For 12 crystals that contain niobium, we calculated the density of states near the Fermi level and volume per atom using rev-vdW-DF2 as implemented in CP2K 2026.2, and the results are collected here. Unlike the other columns, the mean atomic mass follows from the composition.

| crystal | DOS within 0.2 eV of the Fermi level (states/eV per atom) | mean atomic mass (u) | volume per atom (Å³) |
|---|---|---|---|
| NbInTe2Se2 (P-6m2) | 1.2 | 103.5 | 26.47 |
| NbTeS (R3m) | 1.1 | 84.2 | 23.53 |
| TaNbSe2S2 (Cm) | 0.7 | 82.7 | 21.01 |
| Nb2AlCu (Pmmm) | 0.7 | 69.1 | 15.96 |
| NbMoSe4 (Cm) | 0.6 | 84.1 | 21.54 |
| NbWSe4 (P-6m2) | 0.5 | 98.8 | 21.73 |
| NbMoSe2S2 (R3m) | 0.5 | 68.5 | 19.99 |
| NbW2 (Fmmm) | 0.5 | 153.5 | 16.51 |
| HfTi2NbN4 (P2/m) | 0.4 | 52.9 | 10.37 |
| TaNbW2Si5 (Cm) | 0.4 | 86.9 | 15.05 |
| TiNbAlC (P-6m2) | 0.3 | 44.9 | 14.14 |
| Ta2NbCN2 (Amm2) | 0.2 | 82.5 | 11.57 |

Crystals with a larger volume per atom tend to have a higher density of states near the Fermi level as well. NbWSe4 and Nb2AlCu go against this trend: NbWSe4 has the larger volume per atom of the two (21.73 Å³ against 15.96 Å³), yet its density of states near the Fermi level is lower (0.5 states/eV per atom against 0.7 states/eV per atom).